Crystals that contain zinc: calculated formation energy, density and mean nearest-neighbour distance

Here we have 11 crystals that contain zinc, and for each of them the formation energy, density and mean nearest-neighbour distance as calculated with PBEsol. The calculations were run in VASP.

| crystal | formation energy (eV/atom) | density (g/cm³) | mean nearest-neighbour distance (Å) |
|---|---|---|---|
| Zn2Al3 (Immm) | 0.028 | 4.527 | 2.785 |
| ZnIn2TeSe3 (Cm) | -0.491 | 5.529 | 2.532 |
| ZnCdHg4S6 (Cm) | -0.346 | 6.701 | 2.448 |
| Zn5Hg2TeS6 (R3m) | -0.522 | 5.617 | 2.381 |
| MgZnW2N4 (Imm2) | -0.761 | 10.968 | 2.125 |
| ZnNi2O4 (I4_1/a) | -1.059 | 6.035 | 1.930 |
| EuZn3 (Fm-3m) | -0.220 | 7.956 | 2.868 |
| Zn4Te2SeS (Cm) | -0.519 | 5.359 | 2.458 |
| MgZn2O3 (C2) | -1.889 | 4.744 | 1.970 |
| Zn4CdAu2Pd (R-3m) | -0.243 | 11.848 | 2.636 |
| Mg3Zn3Se5O (R32) | -0.908 | 4.405 | 2.341 |

On the whole, crystals with a higher formation energy also have a larger mean nearest-neighbour distance, though the pattern is not without exceptions. The tendency does not always hold. For Zn2Al3 the formation energy is 0.028 eV/atom, for EuZn3 it is -0.220 eV/atom. The mean nearest-neighbour distance of Zn2Al3 is 2.785 Å, which is smaller than the 2.868 Å of EuZn3.